## Computed density of states near the Fermi level and defect formation energy of some nitrogen vacancies

Calculations with r2SCAN in VASP give the density of states near the Fermi level and defect formation energy of the 12 nitrogen vacancies collected in the table.

| crystal | crystal structure | defect | DOS within 0.4 eV of the Fermi level (states/eV per atom) | defect formation energy (eV) |
|---|---|---|---|---|
| YIn3N4 | Pm-3m | N vacancy (next to 4 In and 2 Y), cell of 31 atoms | 0.1 | 1.86 |
| Hf4C3N | Pm-3m | N vacancy, cell of 31 atoms | 0.2 | 4.44 |
| Zr2TaC2N | I4/mmm | N vacancy, cell of 29 atoms | 0.3 | 2.43 |
| HfTaNb4N6 | Amm2 | N vacancy (next to 1 Hf, 3 Nb and 2 Ta), cell of 23 atoms | 0.3 | 3.08 |
| Sc4InN3 | P6_3/mmc | N vacancy (site 2 of 2), cell of 47 atoms | 0.3 | 4.96 |
| MgHg2N2 | P-3m1 | N vacancy, cell of 34 atoms | 0.3 | -3.11 |
| W3Mo5N8 | Cm | N vacancy (site 3 of 6), cell of 31 atoms | 0.4 | 2.20 |
| HfTi2N3 | I4/mmm | N vacancy (next to 4 Hf and 2 Ti), cell of 29 atoms | 0.4 | 3.75 |
| ZrHfTi4N6 | C2/m | N vacancy (next to 6 Ti), cell of 23 atoms | 0.4 | 3.15 |
| WMo7N8 | Pmm2 | N vacancy (site 4 of 4), cell of 31 atoms | 0.4 | 1.65 |
| Ta4Nb4CN3 | P3m1 | N vacancy (site 1 of 3), cell of 47 atoms | 0.5 | 3.01 |
| RuMo2N3 | Cmc2_1 | N vacancy (next to 5 Mo and 1 Ru), cell of 35 atoms | 0.5 | 1.64 |

Of all the crystals listed, the N vacancy in Sc4InN3 has the highest defect formation energy (4.96 eV) and the N vacancy in MgHg2N2 the lowest (-3.11 eV). The defect formation energy and the density of states near the Fermi level of these crystals do not appear to be related in any clear way.

All defects considered here are neutral. Their energies are given for atoms exchanged with the pure elements.